Computed band gap, bulk modulus and elastic constant C33 for a set of crystals of three elements

For 12 crystals of three elements, the band gap, bulk modulus and elastic constant C33 listed here were calculated with PBEsol, using VASP.

```
crystal	structure	band gap (eV)	bulk modulus (GPa)	C33 (GPa)
K2ZnH4	I4/mmm	1.2	24.6	35.9
Zn2PI	P3m1	0.7	32.9	37.0
AlCuTe2	I-42d	1.1	57.7	79.3
CaAgAs	P6_3/mmc	0.0	61.1	67.1
BaGa3Pt	I4mm	0.0	72.3	116.6
LaAuSb2	P4/nmm	0.0	75.0	90.3
BeSnP2	I-42d	0.8	78.2	127.9
ScInN2	I-42d	1.9	141.1	176.1
CdSnO3	R32	0.4	152.5	201.5
LaGa2N3	P-3m1	0.0	162.7	345.4
ScAlO3	R3c	4.7	189.5	251.1
TiNb2Si2	P4/mbm	0.0	193.7	323.6
```

Crystals with a higher bulk modulus mostly have a higher elastic constant C33 as well. For CaAgAs, the bulk modulus of 61.1 GPa exceeds the 57.7 GPa of AlCuTe2, yet its elastic constant C33 is lower, 67.1 GPa against 79.3 GPa, contrary to the trend.